The table below lists maximum atomic spin moment, density and shear modulus for 7 crystals that contain manganese, calculated with r2SCAN+rVV10 in the unnamed code.

| crystal | structure | max. spin moment of an atom (μB) | density (g/cm³) | shear modulus (GPa) |
|---|---|---|---|---|
| MnI2 | C2/m | 4.5 | 5.110 | 11.0 |
| MnGa2S4 | P-3m1 | 4.4 | 3.719 | 24.1 |
| VMnSn2Se8 | P-1 | 3.5 | 5.741 | 16.9 |
| MnSnSe4 | C2/m | 3.4 | 5.702 | 17.8 |
| MnAl | P4/mmm | 2.7 | 5.123 | 88.8 |
| La2MnCdO6 | R-3 | 2.6 | 7.043 | 43.1 |
| MnNiO3 | R-3 | 2.4 | 5.826 | 114.3 |

In general, the maximum atomic spin moment is smaller where the shear modulus is higher. An exception is found in MnGa2S4 and VMnSn2Se8: the shear modulus of MnGa2S4 is higher (24.1 GPa against 16.9 GPa), but its maximum atomic spin moment of 4.4 μB is larger than the 3.5 μB of VMnSn2Se8. The highest shear modulus in the table is that of MnNiO3, at 114.3 GPa, and the lowest is that of MnI2, at 11.0 GPa.